# Films with (101) faces: mean nearest-neighbour distance and surface energy

For 15 films with (101) faces, I calculated mean nearest-neighbour distance and surface energy with PET-OMAD-S in UPET, and the table collects them.

| crystal | crystal structure | film | mean nearest-neighbour distance (Å) | surface energy (J/m²) |
|---|---|---|---|---|
| YTi2S4I(101) | P4/mmm | 4.1 Å | 2.40 | 0.3 |
| TlCu2Se2(101) | I4/mmm | 7.3 Å | 2.52 | 0.4 |
| TlNi2Se2(101) | I4/mmm | 7.3 Å | 2.40 | 0.4 |
| Sn(101) | I4_1/amd | 22.7 Å | 2.95 | 0.5 |
| PdPb2(101) | I4/mcm | 6.7 Å | 2.80 | 0.6 |
| BaRh2As2(101) | I4/mmm | 7.7 Å | 2.56 | 0.9 |
| NiO(101) | P4_2/mmc | 4.9 Å | 1.80 | 1.1 |
| Mg2Pt(101) | I4/mcm | 14.7 Å | 2.66 | 1.1 |
| BaRu2As2(101) | I4/mmm | 3.9 Å | 2.59 | 1.3 |
| CaFe2As2(101) | I4/mmm | 11.0 Å | 2.39 | 1.5 |
| GeO2(101) | rutile | 9.7 Å | 1.82 | 1.6 |
| PdPt(101) | P4/mmm | 6.7 Å | 2.71 | 1.6 |
| Zr2Ir(101) | I4/mcm | 8.5 Å | 2.66 | 1.8 |
| Zr2Ni(101) | I4/mcm | 6.1 Å | 2.57 | 1.8 |
| V4W3(101) | I4/mmm | 9.1 Å | 2.54 | 3.4 |

In this table, surface energy and mean nearest-neighbour distance don't appear to be related in any clear way. Sn(101) has the largest mean nearest-neighbour distance here (2.95 Å), and NiO(101) the smallest (1.80 Å).